### Calculated band gap, effective electron mass and effective hole mass for crystals of three elements

Calculations with r2SCAN+rVV10 in VASP give the band gap, effective electron mass and effective hole mass of the 6 crystals of three elements shown in the table. Before the calculations, each structure was relaxed using PBE. The mean atomic mass follows from the formula alone and is not computed.

```
crystal    structure  band gap (eV)  mean atomic mass (u)  electron mass (mₑ)  hole mass (mₑ)
ScTaO4        P2_1/c            4.1                 48.32                 1.4           1.408
CaCO3           R-3c            5.6                 20.02                 1.7           2.730
Cd2TeS            Cm            0.8                 96.12                 0.1           0.267
Zr3Ti2O10     I4/mmm            1.7                 35.29                 2.1           0.649
Ga8As3P5          Pm            1.3                 58.59                 0.2           0.205
Zr5SiN8        F-43m            1.1                 42.59                 0.3           0.743
```

A larger effective electron mass mostly goes with a larger band gap in this table. An exception: Zr3Ti2O10 has a larger effective electron mass than ScTaO4 (2.1 mₑ and 1.4 mₑ), but the band gap of Zr3Ti2O10, 1.7 eV, is smaller than that of ScTaO4, 4.1 eV.